Crystals with the Heusler structure that contain gold: formation energy, lattice parameter a, maximum zone-centre phonon frequency without LO shift and minimum optical phonon frequency

For 9 crystals with the Heusler structure that contain gold, the formation energy, lattice parameter a, maximum zone-centre phonon frequency without LO shift and minimum optical phonon frequency were calculated at the PET-OMAD-S level in UPET. The results are tabulated below.

```
crystal  formation energy (eV/atom)  a (Å)  max. phonon at Γ, no LO shift (cm⁻¹)  min. optical phonon at Γ (cm⁻¹)
LuInAu2                     -0.6400   6.82                                 112.5                            70.03
Cd2AgAu                     -0.1444   6.62                                 132.5                            82.52
AuPd2Bi                     -0.2056   6.57                                 136.5                            98.90
TiInAu2                     -0.3307   6.56                                 150.0                            82.64
YInAu2                      -0.7347   6.88                                 151.6                            69.06
TiGaAu2                     -0.3578   6.38                                 165.7                            82.95
MgAg2Au                     -0.2250   6.48                                 223.1                           110.30
TiAlAu2                     -0.4788   6.37                                 226.8                            78.53
MgScAu2                     -0.7652   6.60                                 251.4                            63.82
```

As a rule, where the formation energy was higher, the minimum optical phonon frequency was higher too. Cd2AgAu and TiGaAu2 went against this trend. Cd2AgAu had the higher formation energy of the two (-0.1444 eV/atom against -0.3578 eV/atom), yet its minimum optical phonon frequency was lower: 82.52 cm⁻¹ against 82.95 cm⁻¹. The 3 crystals that contain indium had a mean formation energy of -0.5685 eV/atom, the others one of -0.3628 eV/atom.